Calculations with PET-OMAD-S in UPET gave the mean nearest-neighbour distance and formation energy of the 15 crystals that contain carbon in this table. Unlike the other columns, the mean atomic mass comes from the formula, not from the calculations.

| crystal | structure | mean nearest-neighbour distance (Å) | formation energy (eV/atom) | mean atomic mass (u) |
|---|---|---|---|---|
| Na2Mg2SeC | Pmm2 | 2.453 | -0.027 | 30.93 |
| Ti2CS | P6_3/mmc | 2.224 | -1.403 | 34.95 |
| MgInP2C2 | Pmm2 | 1.954 | 0.357 | 37.52 |
| ZrMoC2 | R-3m | 2.221 | -0.490 | 52.80 |
| Cd2HgC3N6 | C2/m | 1.520 | 0.170 | 45.46 |
| Si2SnC3 | Cmc2_1 | 1.935 | 0.099 | 35.15 |
| Ta2Nb2SiC3 | R3m | 2.250 | -0.597 | 76.48 |
| Zr4CN3 | Cmmm | 2.285 | -1.754 | 52.37 |
| ZrHfC | R3m | 2.257 | -0.696 | 93.91 |
| WSiC2 | P3m1 | 1.924 | 0.321 | 58.99 |
| MoSiC2 | P3m1 | 1.926 | 0.212 | 37.01 |
| SiGe5C2 | P3m1 | 2.124 | 0.475 | 51.91 |
| TaNbTeC | Imm2 | 2.427 | -0.051 | 103.37 |
| Si4GeC3 | P-4m2 | 1.959 | 0.028 | 27.63 |
| Nb4V2C3 | C2/m | 2.102 | -0.495 | 56.62 |

Crystals with a larger mean nearest-neighbour distance mostly have a lower formation energy. Na2Mg2SeC and Ti2CS go against it. Although the mean nearest-neighbour distance of Na2Mg2SeC (2.453 Å) is larger than that of Ti2CS (2.224 Å), its formation energy (-0.027 eV/atom) is higher than the -1.403 eV/atom of Ti2CS. Compare SiGe5C2 with Cd2HgC3N6 as well. The mean nearest-neighbour distance of SiGe5C2 is larger (2.124 Å versus 1.520 Å), while its formation energy is higher (0.475 eV/atom versus 0.170 eV/atom), which is another exception.